## Calculated density and volume per atom of crystals of space group Cmmm

Below are 8 crystals of space group Cmmm with their density and volume per atom, as calculated in VASP 6.6.1 with PBE. The mean atomic mass is not a calculated result. It follows directly from the formula.

```
crystal  mean atomic mass (u)  density (g/cm³)  volume per atom (Å³)
GaB8                    17.36              2.7                 10.79
Al3Cl                   29.10              2.6                 18.37
BaO3                    46.33              3.5                 21.86
Ta2SiO3                 73.00              9.1                 13.32
Sc3Hf2N                 84.31              5.6                 24.95
Y4I                     96.50              4.6                 34.66
TmI4                   135.31              4.6                 48.92
Pb                     207.20              9.6                 35.77
```

The largest volume per atom in the table belongs to TmI4 (48.92 Å³), the smallest volume per atom to GaB8 (10.79 Å³). There is a rough trend that the mean atomic mass is higher where the volume per atom is larger. Al3Cl and Ta2SiO3 do not follow this. The volume per atom of Al3Cl is larger (18.37 Å³ versus 13.32 Å³), but its mean atomic mass of 29.10 u is lower than the 73.00 u of Ta2SiO3.